We look at 10 crystals that contain chlorine. The table gives their band gap and effective electron mass. The values were calculated in Quantum ESPRESSO 7.5 with r2SCAN. The crystal structures were relaxed beforehand with PBE. The mean atomic mass was worked out from the formula. It is not a result of the calculations.

| crystal | band gap (eV) | mean atomic mass (u) | electron mass (mₑ) |
|---|---|---|---|
| K2PdCl6 (Fm-3m) | 1.37 | 44 | 0.74 |
| LaYCl6 (P-3) | 4.71 | 55 | 1.45 |
| BaCl2 (fluorite) | 6.00 | 69 | 0.40 |
| Na3ClO (Pm-3m) | 2.55 | 24 | 0.38 |
| RbVCl3 (P6_3/mmc) | 1.87 | 49 | 2.11 |
| LiAgCl2 (Pmn2_1) | 2.79 | 46 | 0.44 |
| SrHCl (P4/nmm) | 4.54 | 41 | 0.56 |
| Na3I2Cl (P-3m1) | 4.02 | 60 | 0.35 |
| Rb3BrCl2 (P-3m1) | 5.06 | 68 | 0.36 |
| LaCl3 (P6_3/m) | 5.04 | 61 | 1.31 |

Of all the crystals, BaCl2 has the largest band gap. It is 6.00 eV. At the other end stands K2PdCl6, with 1.37 eV. As a rule, the band gap is larger in the crystals whose mean atomic mass is higher. The rule is not strict.

RbVCl3 has a higher mean atomic mass than SrHCl (49 u against 41 u). Yet its band gap is smaller: 1.87 eV against 4.54 eV. The tendency fails for K2PdCl6 and Na3ClO too. For K2PdCl6, the mean atomic mass is 44 u. For Na3ClO, it is 24 u. So K2PdCl6 has the higher mean atomic mass. But the band gap of K2PdCl6 is 1.37 eV, and that of Na3ClO is 2.55 eV. The band gap of K2PdCl6 is therefore smaller.